The table below gives volume per atom, band gap and density for 15 crystals that contain cadmium, calculated with LDA using VASP. The mean atomic mass in the table is not a result of the calculations. It follows directly from the formula.

| crystal | structure | volume per atom (Å³) | band gap (eV) | mean atomic mass (u) | density (g/cm³) |
|---|---|---|---|---|---|
| Mg2CdO3 | P-3m1 | 10.2 | 2.21 | 34.8 | 5.66 |
| Zn4CdSe2S3 | R3m | 20.9 | 1.23 | 62.8 | 4.99 |
| MgZnCd2Te4 | I-4 | 31.3 | 1.19 | 103.1 | 5.46 |
| Y2CdS4 | spinel | 24.0 | 0.86 | 59.8 | 4.13 |
| Zn5CdTe3Se3 | Cm | 25.3 | 0.60 | 88.3 | 5.80 |
| Cd6Te3SeS2 | Cm | 28.9 | 0.39 | 100.0 | 5.76 |
| CdHg3Pb2Se3S3 | P31m | 29.1 | 0.00 | 121.8 | 6.95 |
| Sc2CdSnO6 | P-6m2 | 12.8 | 0.00 | 41.7 | 5.43 |
| Cd4CuPt | P4/mmm | 19.8 | 0.00 | 118.0 | 9.91 |
| CdNiPt2 | C2/m | 14.5 | 0.00 | 140.3 | 16.12 |
| CdSe | rock salt | 21.7 | 0.00 | 95.7 | 7.32 |
| MgCd3Pb2O8 | R-3m | 13.6 | 0.00 | 64.6 | 7.90 |
| CdAuSb | P4/nmm | 24.0 | 0.00 | 143.7 | 9.95 |
| ZnCdO2 | P4/mmm | 11.2 | 0.00 | 52.4 | 7.75 |
| CaCdSn | P-62m | 24.6 | 0.00 | 90.4 | 6.11 |

Across the table, a larger band gap tends to go with a lower density. Compare Zn5CdTe3Se3 with Sc2CdSnO6. Although Zn5CdTe3Se3 has the larger band gap (0.60 eV, against 0.00 eV), its density of 5.80 g/cm³ is higher than the 5.43 g/cm³ of Sc2CdSnO6. Likewise, the band gap of Mg2CdO3 (2.21 eV) is larger than the band gap of Y2CdS4 (0.86 eV), whereas the density of Mg2CdO3 (5.66 g/cm³) is higher than that of Y2CdS4 (4.13 g/cm³). Of the crystals listed, CdNiPt2 has the highest density (16.12 g/cm³) and Y2CdS4 the lowest (4.13 g/cm³).